Calculated densities of crystals of two elements

Using VASP 6.6.1 and revPBE, we obtained the densities of 13 crystals of two elements, listed in the table that follows. Unlike the calculated values, the mean atomic mass comes from the formula rather than from the calculations.

| crystal | mean atomic mass (u) | density (g/cm³) |
|---|---|---|
| Si3N4 (P-43m) | 20 | 3.27 |
| SnS (Cmmm) | 75 | 5.13 |
| YSb (rock salt) | 105 | 5.74 |
| Cu3O2 (I4/mmm) | 45 | 5.88 |
| EuS (rock salt) | 92 | 5.93 |
| TiTe (rock salt) | 88 | 6.33 |
| SnAs (rock salt) | 97 | 6.45 |
| ZrC (rock salt) | 52 | 6.49 |
| DyAs (rock salt) | 119 | 7.84 |
| ZnCu (CsCl type) | 64 | 7.95 |
| PtSe (WC type) | 137 | 11.63 |
| Ta3Cu (I4/mmm) | 152 | 14.59 |
| Ta2N (CdI2 type) | 125 | 15.19 |

The density ranges from 3.27 g/cm³ for Si3N4 to 15.19 g/cm³ for Ta2N. The mean atomic mass and the density largely go together in this set: a higher mean atomic mass usually comes with a higher density. One exception is given by YSb and ZrC: the mean atomic mass is higher for YSb (105 u) than for ZrC (52 u), while the density is lower for YSb (5.74 g/cm³) than for ZrC (6.49 g/cm³). Since density is the mean atomic mass divided by the volume per atom, the more spacious packing of YSb (30.5 Å³, against 13.2 Å³ for ZrC) explains why it is less dense despite its heavier atoms.

Because revPBE usually overestimates volumes by a small amount, the resulting densities are slightly too low.